Crystals that contain oxygen: mean nearest-neighbour distance and effective hole mass

For 13 crystals that contain oxygen we list here the mean nearest-neighbour distance and effective hole mass, which were obtained from calculations with rev-vdW-DF2, carried out in CP2K 2026.2.

```
crystal	structure	mean nearest-neighbour distance (Å)	hole mass (mₑ)
LaZrNO2	I2_12_12_1	2.19	1.2
PbTiO3	cubic perovskite	2.14	0.4
TaPb2BiO6	C2/m	2.14	0.5
MgO	rock salt	2.13	0.9
GeSn3O4	C2/m	2.10	1.5
GeSn3O8	Cmmm	2.00	1.6
Lu4Ti3O12	R-3	1.99	0.9
TiO2	I4_1/amd	1.94	1.4
Ta2O5	Cmmm	1.93	2.0
PbSeO3	P2_1/m	1.91	2.1
ZrWO5	Pm	1.90	1.8
GeO2	P4_12_12	1.77	2.5
CO2	P4_12_12	1.38	1.4
```

A tendency can be seen between the two properties, in that a larger effective hole mass usually comes with a smaller mean nearest-neighbour distance. The tendency does not hold everywhere. Compared with CO2, Ta2O5 has the larger effective hole mass (2.0 mₑ against 1.4 mₑ) but a mean nearest-neighbour distance that is larger, 1.93 Å against 1.38 Å. The mean nearest-neighbour distances range from 1.38 Å for CO2 up to 2.19 Å for LaZrNO2.